## Calculated outward shift of the neighbours and maximum shift of a host atom of point defects in crystals that contain antimony

This section reports the outward shift of the neighbours and maximum shift of a host atom of 6 point defects in crystals that contain antimony. The values were calculated with SIESTA, using PBEsol+D3(BJ).

```
crystal      crystal structure                                                       defect  mean outward shift of neighbours (Å)  max. shift of a host atom (Å)
Al3In3Sb4P2               P3m1                    P vacancy (site 2 of 2), cell of 35 atoms                                  -0.4                          0.770
Ga6Sb2As3P                  Cm    Ga vacancy (next to 1 As, 2 P and 1 Sb), cell of 23 atoms                                  -0.3                          0.664
BiSb3Te3Se3                  –  Se vacancy (next to 1 Bi and 5 Sb), sheet, cell of 19 atoms                                  -0.2                          0.260
Sb4Te5Se                     –  Sb vacancy (next to 1 Se and 5 Te), sheet, cell of 19 atoms                                  -0.1                          1.137
KMgSb                   P4/nmm                                 Mg vacancy, cell of 23 atoms                                   0.0                          0.098
BiSbTe3                   R-3m                          Bi-on-Sb antisite, cell of 30 atoms                                   0.1                          0.068
```

In general, the outward shift of the neighbours is smaller where the maximum shift of a host atom is larger. Compare the Sb vacancy in Sb4Te5Se and the Ga vacancy in Ga6Sb2As3P: the maximum shift of a host atom is larger for the Sb vacancy in Sb4Te5Se (1.137 Å against 0.664 Å), whereas the outward shift of the neighbours of the Sb vacancy in Sb4Te5Se is larger (-0.1 Å against -0.3 Å). This does not follow the tendency. Of the crystals listed, the Sb vacancy in Sb4Te5Se has the largest maximum shift of a host atom, 1.137 Å, and the Bi-on-Sb antisite in BiSbTe3 has the smallest maximum shift of a host atom, 0.068 Å.